Table of band gap, surface energy and mean nearest-neighbour distance for films with (11-20) faces that contain nitrogen

Using PBE in VASP, we calculate the band gap, surface energy and mean nearest-neighbour distance for each of 8 films with (11-20) faces that contain nitrogen. The table shows the values.

```
crystal         crystal structure   film  band gap (eV)  surface energy (J/m²)  mean nearest-neighbour distance (Å)
AlBPN(11-20)                 P3m1  4.8 Å          1.444                   1.32                               1.6887
GaBPN(11-20)                  R3m  6.4 Å          1.248                   1.19                               1.7117
TiNbN2(11-20)                P3m1  6.4 Å          0.000                   1.29                               1.9393
TaNbN2(11-20)               P-6m2  4.5 Å          0.000                   2.40                               2.0330
LiYNCl(11-20)                 R3m  3.5 Å          1.869                   0.72                               2.1306
ZnSiN2(11-20)                R-3m  7.1 Å          0.193                   1.98                               1.9104
ZrWN2(11-20)                P-6m2  5.5 Å          0.000                   0.74                               2.1243
AlInSbN(11-20)                R3m  5.9 Å          0.000                   0.41                               2.1216
```

We find nearly the same mean nearest-neighbour distance for LiYNCl(11-20) and AlInSbN(11-20), 2.1306 Å and 2.1216 Å, while their values of band gap, 1.869 eV and 0.000 eV, differ clearly. We find no clear link between mean nearest-neighbour distance and band gap here.